# Density of states near the Fermi level and Fermi velocity of elemental crystals

Here we list 6 elemental crystals together with their density of states near the Fermi level and Fermi velocity. The values are results of revTPSS calculations that we run in VASP 6.6.1. We take the structures from an earlier relaxation with PBEsol.

```
crystal  structure  DOS within 0.2 eV of the Fermi level (states/eV per atom)  mean Fermi velocity (×10⁵ m/s)
Ni             fcc                                                      1.461                           3.100
Pt             fcc                                                      1.755                           4.356
Ag             hcp                                                      0.289                          12.867
Ag            R-3m                                                      0.273                          12.953
Sn        I4_1/amd                                                      0.460                          13.130
Ag             bcc                                                      0.279                          13.750
```

The table shows a tendency for density of states near the Fermi level to fall where Fermi velocity rises. The tendency does not hold for Pt and Ni. With 4.356 ×10⁵ m/s against 3.100 ×10⁵ m/s, Pt has the higher Fermi velocity, yet its density of states near the Fermi level (1.755 states/eV per atom) is higher than that of Ni (1.461 states/eV per atom).

On average, the density of states near the Fermi level comes to 0.280 states/eV per atom for the 3 crystals that contain silver and to 1.225 states/eV per atom for the rest. For density of states near the Fermi level, the values run between 0.273 states/eV per atom for Ag (R-3m) and 1.755 states/eV per atom for Pt.